Crystals of space group Cm compared by effective hole mass and band gap

For 10 crystals of space group Cm, we calculated the effective hole mass and band gap with rev-vdW-DF2 in CP2K, and the results are listed in the table. The structures used here had already been relaxed with another method, PBEsol. The mean atomic mass follows from the formula of each crystal and was not calculated.

| crystal | mean atomic mass (u) | hole mass (mₑ) | band gap (eV) |
|---|---|---|---|
| Ge4SnTe5 | 105 | 0.1 | 0.3 |
| Si5Ge6Sn | 58 | 0.1 | 0.3 |
| Sn4P4I3Br | 88 | 0.6 | 0.3 |
| Al3GaSbAs2P | 57 | 0.2 | 0.8 |
| Al3GaIn2P6 | 47 | 0.3 | 1.5 |
| AlGa9In2N12 | 44 | 0.4 | 1.5 |
| Al5GaAs4P2 | 47 | 0.3 | 1.5 |
| KLi3Tl2I3Br3 | 91 | 0.9 | 2.5 |
| AlGaO3 | 29 | 3.4 | 3.1 |
| K2Li3TlI3Br3 | 77 | 0.9 | 3.3 |

- It helps to group the crystals. Those that contain tin, 3 in all, have a mean band gap of 0.3 eV, while the others come to 2.0 eV.
- You will see that effective hole mass and band gap tend to rise together: where the effective hole mass is larger, the band gap is mostly larger as well.
- The tendency does not hold everywhere. Take Sn4P4I3Br and Al3GaIn2P6: Sn4P4I3Br has the larger effective hole mass, 0.6 mₑ against 0.3 mₑ, but its band gap of 0.3 eV is smaller than the 1.5 eV of Al3GaIn2P6.

Calculations of this kind do not show whether all of these crystals can be made. Some of them exist only on paper.